Results: lattice parameter a and formation energy for crystals of space group Pmn2_1 that contain ruthenium

For 11 crystals of space group Pmn2_1 that contain ruthenium I calculated the lattice parameter a and formation energy with PBE, using GPAW 26.7.0. The results are in the table.

```
crystal      a (Å)  formation energy (eV/atom)
Lu2Ru2SiGe  4.2771                     -0.7475
RuAsP       2.9533                     -0.4950
Al2NiRu     2.8360                     -0.3104
Y2Ru2SiGe   4.3651                     -0.7627
Sc2Ru2SiGe  4.2078                     -0.7925
Ru2B3C      2.8035                      0.0313
NiRuGe2     3.1895                     -0.2986
RuTeSe      3.9330                     -0.3572
PdRuSi2     3.1269                     -0.5963
NiRuSi2     3.0533                     -0.5737
Ru2TeC      3.0433                      0.3101
```

Of all entries, Y2Ru2SiGe comes out with the largest lattice parameter a (4.3651 Å). The smallest lattice parameter a is that of Ru2B3C, at 2.8035 Å. As a rule in this table, a larger lattice parameter a goes together with a lower formation energy. An exception is NiRuGe2: its lattice parameter a is larger than that of RuAsP (3.1895 Å against 2.9533 Å), yet its formation energy is higher (-0.2986 eV/atom against -0.4950 eV/atom). RuTeSe and PdRuSi2 also go against the trend: RuTeSe has the larger lattice parameter a (3.9330 Å against 3.1269 Å), yet its formation energy is higher, -0.3572 eV/atom against -0.5963 eV/atom for PdRuSi2. The lattice parameter a is almost equal for NiRuSi2 and Ru2TeC, 3.0533 Å against 3.0433 Å, yet the formation energy differs clearly, -0.5737 eV/atom against 0.3101 eV/atom.